Calculated volume per atom, minimum direct gap and formation energy for crystals of space group R-3m

What follows is a table of 11 crystals of space group R-3m. The volume per atom, minimum direct gap and formation energy in it were calculated at the r2SCAN level with VASP. The mean atomic mass isn't a calculated result. It follows directly from the chemical formula.

| crystal | volume per atom (Å³) | minimum direct gap (eV) | mean atomic mass (u) | formation energy (eV/atom) |
|---|---|---|---|---|
| Rb2LiLuCl6 | 27.320 | 5.858 | 56.6 | −2.3870 |
| Cs2ZrZn3F12 | 16.967 | 4.320 | 43.4 | −3.1249 |
| Si5GeN8 | 8.528 | 3.030 | 23.2 | −0.9460 |
| Ca2BrN | 20.462 | 2.779 | 43.5 | −1.7002 |
| MgZn3O4 | 9.646 | 2.275 | 35.6 | −1.9284 |
| Zn2GaIn3O8 | 12.181 | 2.058 | 48.1 | −1.8219 |
| GaHO2 | 7.824 | 1.518 | 25.7 | −0.7774 |
| YSc4N5 | 12.092 | 1.183 | 33.9 | −2.1418 |
| ZrSn3S8 | 23.788 | 1.088 | 58.7 | −0.7713 |
| Ge5Te3Se2 | 24.763 | 0.217 | 90.4 | −0.0449 |
| Sn3Pb4Se7 | 28.337 | 0.149 | 124.1 | −0.5769 |

If you sort by volume per atom, Sn3Pb4Se7 comes out on top with 28.337 Å³ and GaHO2 at the bottom with 7.824 Å³. As a rough rule, crystals with a larger volume per atom here also tend to have a higher mean atomic mass, though not in every case. Compare Rb2LiLuCl6 with ZrSn3S8. Although Rb2LiLuCl6 has the larger volume per atom, 27.320 Å³ against 23.788 Å³, its mean atomic mass of 56.6 u is lower than that of ZrSn3S8, 58.7 u. Splitting the table helps here: 3 crystals contain oxygen, with a mean volume per atom of 9.884 Å³, while the others average 20.282 Å³.